**Data for crystals of the WC type: calculated density of states near the Fermi level, mean nearest-neighbour distance, lattice parameter c and Fermi velocity**

We calculated the density of states near the Fermi level, mean nearest-neighbour distance, lattice parameter c and Fermi velocity of 11 crystals of the WC type with PBE. The calculations were run in VASP, and the results are collected in the table below.

```
crystal  DOS within 0.2 eV of the Fermi level (states/eV per atom)  mean nearest-neighbour distance (Å)   c (Å)  mean Fermi velocity (×10⁵ m/s)
LuHf                                                         1.261                                 3.25  5.2342                             2.8
ZrGa                                                         1.218                                 2.99  4.7637                             3.3
LiHf                                                         1.063                                 2.96  5.4540                             3.7
TaC                                                          0.839                                 2.28  2.8783                             3.6
ZrN                                                          0.771                                 2.33  2.9195                             3.1
TaCu                                                         0.652                                 2.80  4.6215                             4.7
AuPt                                                         0.544                                 2.82  4.8460                             6.7
AgPt                                                         0.427                                 2.81  4.8143                             8.3
CuPt                                                         0.426                                 2.69  4.3632                             7.4
CdAg                                                         0.318                                 2.98  4.7893                            12.5
AlP                                                          0.309                                 2.56  3.0525                            11.3
```

The largest lattice parameter c in the table belongs to LiHf (5.4540 Å). The smallest lattice parameter c belongs to TaC (2.8783 Å). The lattice parameter c and the mean nearest-neighbour distance tend to go together here. Where the lattice parameter c is larger, the mean nearest-neighbour distance is mostly larger as well. One exception is AuPt. Its lattice parameter c is larger than that of ZrGa (4.8460 Å against 4.7637 Å), yet its mean nearest-neighbour distance is smaller (2.82 Å against 2.99 Å). The lattice parameter c rises at every step along CuPt 4.3632 Å, AgPt 4.8143 Å, AuPt 4.8460 Å. In this series one element is replaced by the next one down its group, and nothing else changes.